This table collects mean nearest-neighbour distance and basal-plane product of resistivity and mean free path for 13 crystals of two elements, each calculated with PBEsol in the unnamed code.

| crystal | mean nearest-neighbour distance (Å) | basal-plane product of resistivity and mean free path (×10⁻¹⁶ Ω m²) |
|---|---|---|
| CuPt (I4_1/amd) | 2.66 | 13.36 |
| AuPd3 (I4/mmm) | 2.77 | 7.28 |
| TaAu3 (P4/mmm) | 2.86 | 7.35 |
| Y3N2 (R-3m) | 2.37 | 13.34 |
| CuPt3 (P4/mmm) | 2.66 | 4.54 |
| Al4Ag (I4/mmm) | 2.81 | 6.56 |
| TiNi (P4/nmm) | 2.47 | 7.89 |
| CuIr (P4/mmm) | 2.63 | 4.03 |
| RhRu (P4/nmm) | 2.65 | 3.71 |
| Nb2C (CdI2 type) | 2.18 | 19.36 |
| WMo2 (P4/mmm) | 2.72 | 6.72 |
| Al5W (R32) | 2.71 | 18.72 |
| AgAu5 (R32) | 2.86 | 8.96 |

Sorting the table by mean nearest-neighbour distance leaves the basal-plane product of resistivity and mean free path without any clear pattern. The mean nearest-neighbour distance barely separates WMo2 (2.72 Å) from Al5W (2.71 Å), whereas the basal-plane product of resistivity and mean free path does: 6.72 ×10⁻¹⁶ Ω m² against 18.72 ×10⁻¹⁶ Ω m². The basal-plane product of resistivity and mean free path is largest for Nb2C and smallest for RhRu, at 19.36 ×10⁻¹⁶ Ω m² and 3.71 ×10⁻¹⁶ Ω m² respectively.